For each of 10 films that contain tantalum, the workflow calculated the work function and density of states near the Fermi level with HISS, using the unnamed code. The results are collected in the following table. A prior relaxation with r2SCAN provided the crystal structures on which these calculations are based.

| crystal | crystal structure | film | work function (eV) | DOS within 0.2 eV of the Fermi level (states/eV per atom) |
|---|---|---|---|---|
| Ta8Co(110) | I4/mmm | 6.8 Å | 5.1 | 0.828 |
| Ta8Au(001) | I4/mmm | 3.4 Å | 3.8 | 0.794 |
| Ta8Pd(100) | I4/mmm | 9.6 Å | 3.7 | 0.620 |
| TiTa4Mo5(110) | P4/mmm | 9.0 Å | 4.9 | 0.610 |
| Ta3WMo2(101) | P4/mmm | 9.1 Å | 3.8 | 0.609 |
| Zr2TaGe2(100) | P4/mbm | 10.4 Å | 3.8 | 0.527 |
| Ti2TaBi(110) | P4/mmm | 7.4 Å | 4.3 | 0.495 |
| Ta6Al7(10-11) | R-3m | 13.1 Å | 4.0 | 0.467 |
| Mg2TaPt3(110) | P4/mmm | 8.1 Å | 4.5 | 0.458 |
| TaMoO4(100) | Cmmm | 10.4 Å | 4.3 | 0.271 |

Sorting the table by density of states near the Fermi level does not bring the work function into any recognisable order. With density of states near the Fermi level values of 0.610 states/eV per atom and 0.609 states/eV per atom, TiTa4Mo5(110) and Ta3WMo2(101) are close in this respect, but their work function values of 4.9 eV and 3.8 eV set them clearly apart. Of the crystals in the table, Ta8Co(110) has the highest density of states near the Fermi level, at 0.828 states/eV per atom, and TaMoO4(100) the lowest density of states near the Fermi level, at 0.271 states/eV per atom.